Band gaps of crystals that contain sulfur

Calculations with TPSSh in VASP gave band gaps for 6 crystals that contain sulfur, as tabulated below. Structural relaxation was done separately, with HSE06+D3, before these runs. Unlike the other columns, mean atomic mass follows from the formula alone.

| crystal | mean atomic mass (u) | band gap (eV) |
|---|---|---|
| In2Sb2SeS (Pm) | 97.37 | 1.43 |
| HfS2 (R-3m) | 80.87 | 1.69 |
| Au2C2SN2O (Pm) | 61.75 | 2.66 |
| InSbS (Pm) | 89.55 | 1.42 |
| In4Sb4SeS3 (Cm) | 93.46 | 1.43 |
| In4Sb4Se3S (Cm) | 101.27 | 1.40 |

- Values of band gap range from 1.40 eV for In4Sb4Se3S to 2.66 eV for Au2C2SN2O.
- Crystals with a larger band gap mostly have a lower mean atomic mass.
- An exception: In2Sb2SeS has a band gap of 1.43 eV against 1.42 eV for InSbS, so the larger value, but a mean atomic mass of 97.37 u against 89.55 u, which is higher.
- Of the crystals, 3 contain selenium. Their band gap averages 1.42 eV, against 1.92 eV for the remainder.